## Calculated minimum direct gaps of crystals of space group Cmmm that contain oxygen

The following values of minimum direct gaps were calculated for 8 crystals of space group Cmmm that contain oxygen with HSE06, using VASP. All structures were relaxed with PBEsol before these calculations. No calculation is involved in the mean atomic mass, which is determined by the formula.

| crystal | mean atomic mass (u) | minimum direct gap (eV) |
|---|---|---|
| SiGe3O8 | 31 | 4.27 |
| ZrGeO4 | 38 | 3.12 |
| HfGe2SnO8 | 48 | 3.64 |
| HfGeO4 | 53 | 3.36 |
| ZrHfO4 | 56 | 5.33 |
| HfSnO4 | 60 | 4.04 |
| NbTlO4 | 60 | 2.87 |
| LaTaO4 | 64 | 4.30 |

The largest minimum direct gap in the table belongs to ZrHfO4, at 5.33 eV. The smallest minimum direct gap belongs to NbTlO4, at 2.87 eV. In these data, the mean atomic mass gives no clear indication of the minimum direct gap.